## Computed effective hole mass, formation energy and minimum direct gap of crystals of space group Amm2

Below are 7 crystals of space group Amm2. Their effective hole mass, formation energy and minimum direct gap come from PBEsol calculations carried out in VASP.

| crystal | hole mass (mₑ) | formation energy (eV/atom) | minimum direct gap (eV) |
|---|---|---|---|
| MgZrTiO5 | 3.12 | -3.2009 | 3.203 |
| ZrHf2SiO8 | 2.60 | -3.2212 | 3.540 |
| Zn3CdSeS3 | 0.32 | -0.6936 | 1.025 |
| Zr2HfSnO8 | 1.51 | -3.0833 | 2.953 |
| Zn3CdTe4 | 0.17 | -0.3809 | 0.903 |
| Sr3ZnHF7 | 2.22 | -3.0826 | 2.811 |
| YNbPb2O6 | 0.68 | -2.3549 | 3.026 |

A higher formation energy tends to go with a smaller effective hole mass in this table. The tendency does not hold for MgZrTiO5 and ZrHf2SiO8. Although MgZrTiO5 has the higher formation energy, -3.2009 eV/atom compared with -3.2212 eV/atom, its effective hole mass of 3.12 mₑ is larger than the 2.60 mₑ of ZrHf2SiO8. The 4 crystals that contain oxygen have a mean formation energy of -2.9651 eV/atom, the others one of -1.3857 eV/atom.